Survey of elastic constant C13 and Young's modulus across crystals of space group P-6m2

Listed below are the elastic constant C13 and Young's modulus of 8 crystals of space group P-6m2, as obtained from calculations at the PET-MAD-S 1.6 level with UPET. The mean atomic mass requires no calculation of the kind reported here, since it is fixed by the chemical formula.

<table>
<tr><th>crystal</th><th>C13 (GPa)</th><th>mean atomic mass (u)</th><th>Young's modulus (GPa)</th></tr>
<tr><td>Ba2Ag2SeC</td><td>25</td><td>96.9</td><td>27.7</td></tr>
<tr><td>CuPd2Bi</td><td>92</td><td>121.3</td><td>42.0</td></tr>
<tr><td>ScZn2Se3F</td><td>49</td><td>61.7</td><td>58.1</td></tr>
<tr><td>ZnCdPF</td><td>39</td><td>56.9</td><td>77.1</td></tr>
<tr><td>Mg2MoP2F</td><td>80</td><td>37.6</td><td>84.9</td></tr>
<tr><td>Nb2SeS</td><td>119</td><td>74.2</td><td>214.7</td></tr>
<tr><td>ScV2N2Cl</td><td>126</td><td>35.1</td><td>230.4</td></tr>
<tr><td>NbW2CN2</td><td>164</td><td>83.4</td><td>421.9</td></tr>
</table>

With an elastic constant C13 of 164 GPa, NbW2CN2 stands at the top of the set. Ba2Ag2SeC stands at the bottom, with 25 GPa. The data suggest a general tendency: where the elastic constant C13 is higher, the Young's modulus is usually higher too. One departure from the trend concerns CuPd2Bi and ZnCdPF. With 92 GPa against 39 GPa, CuPd2Bi has the higher elastic constant C13, but its Young's modulus (42.0 GPa) is lower than that of ZnCdPF (77.1 GPa). The mean elastic constant C13 is 56 GPa for the 3 entries that contain fluorine and 105 GPa for all other entries.